The table below gives band gap and formation energy for 11 crystals of space group R-3 that contain silver. All values were obtained from r2SCAN calculations carried out in VASP 6.6.1.

| crystal | band gap (eV) | formation energy (eV/atom) |
|---|---|---|
| MgAg2C2O6 | 1.86 | -1.475 |
| AgBiO3 | 0.00 | -0.690 |
| CuAg5Sn6 | 0.00 | 0.092 |
| CuAg3Au2Sn6 | 0.00 | -0.011 |
| AgNbO3 | 2.65 | -2.130 |
| VAgO3 | 1.59 | -1.864 |
| Y3Ag4 | 0.00 | -0.313 |
| CuAg4AuSn6 | 0.00 | 0.055 |
| TaNbAg2O6 | 1.83 | -2.186 |
| AgPO3 | 1.62 | -1.525 |
| Ag2WSnO6 | 2.31 | -1.497 |

- In general, the band gap is smaller where the formation energy is higher, with some exceptions.
- Compared with VAgO3, MgAg2C2O6 has a higher formation energy (-1.475 eV/atom versus -1.864 eV/atom) but a band gap that is larger (1.86 eV versus 1.59 eV), contrary to the general tendency.
- Taking only the 7 crystals that contain oxygen, the mean band gap comes to 1.69 eV. Over all other entries it is 0.00 eV.